Here are minimum direct gaps for 10 crystals that contain antimony. The calculations used LDA and were carried out in Quantum ESPRESSO 7.5. The structures used here come from an earlier relaxation with PBE. The mean atomic mass follows directly from the formula of each crystal.

| crystal | mean atomic mass (u) | minimum direct gap (eV) |
|---|---|---|
| Li4NbSbO6 (C2) | 28 | 2.5 |
| Li4TaSbO6 (C2) | 36 | 3.1 |
| ScSbO4 (Cmmm) | 38 | 1.3 |
| K2TaSbO6 (Fm-3m) | 48 | 2.2 |
| GaSbN2 (P3m1) | 55 | 0.7 |
| Al4SbAs3 (P-43m) | 57 | 0.6 |
| LaSbO3 (P2_1/m) | 62 | 2.1 |
| AlSb (wurtzite) | 74 | 0.8 |
| Al2GaSb3 (Imm2) | 81 | 0.5 |
| InSbTe3 (Cc) | 124 | 0.6 |

The minimum direct gap ranges from 0.5 eV for Al2GaSb3 to 3.1 eV for Li4TaSbO6. Crystals with a larger minimum direct gap mostly have a lower mean atomic mass.

LaSbO3 and GaSbN2 run against this tendency. The minimum direct gap of LaSbO3 is larger, at 2.1 eV against 0.7 eV. Yet its mean atomic mass is higher, at 62 u against 55 u. The tendency also fails for AlSb and Al4SbAs3. AlSb has the larger minimum direct gap of the two, with 0.8 eV compared to 0.6 eV. Its mean atomic mass of 74 u is nevertheless higher than the 57 u of Al4SbAs3. The mean minimum direct gap is 2.2 eV for the 5 crystals that contain oxygen. For the remaining crystals it is 0.6 eV.